Here we turn to 14 crystals with the rutile structure. Their lattice parameter a and density of states near the Fermi level, as listed in the table, come from calculations with PBE performed in VASP 6.6.1.

```
crystal,a (Å),DOS within 0.2 eV of the Fermi level (states/eV per atom)
GeTe2,6.70,0.92
GeSe2,6.21,0.52
Hg2B,5.84,0.34
Mg2B,5.78,0.36
IrSe2,5.69,1.15
IrS2,5.37,0.98
RuS2,5.36,0.39
Hf2N,5.34,0.43
Ag2B,5.09,0.37
V2N,4.74,0.91
VO2,4.59,0.51
PdO2,4.57,0.83
CuO2,4.44,1.01
MnO2,4.43,0.19
```

At the upper end of the lattice parameter a values stands GeTe2 with 6.70 Å. The lower end is held by MnO2, with 4.43 Å. Across these crystals, density of states near the Fermi level and lattice parameter a appear to vary independently of one another. Despite an almost equal lattice parameter a, 5.78 Å for Mg2B and 5.69 Å for IrSe2, the two crystals show a distinctly different density of states near the Fermi level: 0.36 states/eV per atom and 1.15 states/eV per atom, respectively. Of the crystals listed, 4 contain oxygen. Their mean lattice parameter a is 4.51 Å, against 5.61 Å for the remainder.